For 10 crystals that contain oxygen, the band gaps were computed with LDA in CP2K. The table shows them. These values rest on structures relaxed with r2SCAN. For completeness: the mean atomic mass is derived from the formula alone.

\begin{tabular}{lrrr}
\hline
crystal & structure & mean atomic mass (u) & band gap (eV) \\
\hline
MgTiO3 & R-3 & 24 & 3.5 \\
TiO2 & fluorite & 27 & 1.0 \\
TiVO4 & P2\_1/c & 27 & 0.0 \\
CaCo2O4 & Pmmn & 32 & 0.8 \\
ZrTiO4 & P2\_1 & 34 & 2.5 \\
GeNi2O4 & spinel & 36 & 0.5 \\
Zr3TiO8 & Amm2 & 37 & 2.7 \\
Cs2Al2As2O7 & Imm2 & 45 & 3.7 \\
La2NiHgO6 & R-3 & 63 & 1.0 \\
TiSnPb2O6 & I4mm & 68 & 2.3 \\
\hline
\end{tabular}

Sorting by band gap does not sort the mean atomic mass in any recognizable way. The band gap ranges from 0.0 eV for TiVO4 to 3.7 eV for Cs2Al2As2O7. Measured band gaps are usually larger than those calculated with LDA.